Calculated minimum direct gaps of crystals that contain lead

For 16 crystals that contain lead, the table gives minimum direct gaps. The values come from PBE0@PBE calculations that I run in GPAW. The structures come from an earlier relaxation with PBE, not with the method used here. Unlike the other columns, the mean atomic mass follows directly from the formula.

| crystal | minimum direct gap (eV) | mean atomic mass (u) |
|---|---|---|
| BaHf2PbO6 (Amm2) | 5.85 | 79.75 |
| CaZrSnPbO6 (F-43m) | 5.40 | 55.32 |
| ZrSnPb2O6 (P4/mmm) | 4.22 | 72.03 |
| PbZrO3 (cubic perovskite) | 4.18 | 69.28 |
| GePbBr4 (C2/m) | 3.94 | 99.91 |
| ZrPbSeO2 (P4mm) | 3.92 | 81.88 |
| KPbCl3 (cubic perovskite) | 3.46 | 70.53 |
| CsSnPbI5 (Fmmm) | 3.33 | 136.66 |
| Rb6PbO5 (I4mm) | 3.17 | 66.67 |
| CdPbTeSe (P3m1) | 2.62 | 131.55 |
| BaHgPbSe3 (P-6) | 2.23 | 130.34 |
| Cs2SnPbI6 (P4/mmm) | 2.04 | 135.31 |
| ZnHgPb6Se8 (P2/m) | 1.89 | 133.81 |
| ZnCdPb6Se8 (P2/m) | 1.54 | 128.30 |
| CdPb2Se3 (P-3m1) | 1.53 | 127.29 |
| SnPbTeSe (R3m) | 1.04 | 133.12 |

Crystals with a larger minimum direct gap mostly have a lower mean atomic mass, though not without exception. Compare CsSnPbI5 with CdPb2Se3. The minimum direct gap is 3.33 eV for CsSnPbI5 and 1.53 eV for CdPb2Se3. The mean atomic mass is 136.66 u and 127.29 u. So CsSnPbI5 has the larger minimum direct gap and yet the higher mean atomic mass. BaHf2PbO6 and Rb6PbO5 break the trend too: BaHf2PbO6 has the larger minimum direct gap (5.85 eV against 3.17 eV), yet its mean atomic mass of 79.75 u is higher than the 66.67 u of Rb6PbO5. BaHf2PbO6 has the largest minimum direct gap in the table, 5.85 eV, and SnPbTeSe the smallest, 1.04 eV. The crystals that contain oxygen (6 of them) have a mean minimum direct gap of 4.46 eV, the others one of 2.36 eV.